Listed here are 6 crystals that contain gallium with their effective electron mass and minimum direct gap. The values come from calculations with SCAN, run in VASP. Relaxed structures served as input, obtained beforehand with LDA.

| crystal | electron mass (mₑ) | minimum direct gap (eV) |
|---|---|---|
| ScGaIn4N6 (P3m1) | 0.1 | 0.7 |
| AlGaSbAs (P3m1) | 0.2 | 0.7 |
| La2AlGaSe6 (C2/m) | 0.3 | 0.6 |
| Y2AlGa2InN6 (P1) | 0.4 | 2.8 |
| La2AlGaS6 (C2/m) | 0.5 | 1.1 |
| La2AlGaO6 (C2/m) | 0.7 | 4.6 |

Between ScGaIn4N6, at 0.1 mₑ, and La2AlGaO6, at 0.7 mₑ, lie all other effective electron masses of the table. A larger effective electron mass goes, on the whole, with a larger minimum direct gap. Compared with ScGaIn4N6, La2AlGaSe6 has a larger effective electron mass, 0.3 mₑ against 0.1 mₑ. Even so, its minimum direct gap of 0.6 eV is smaller than that of ScGaIn4N6, 0.7 eV. Averaged over the 3 crystals that contain lanthanum, the effective electron mass is 0.5 mₑ, against 0.2 mₑ for the rest.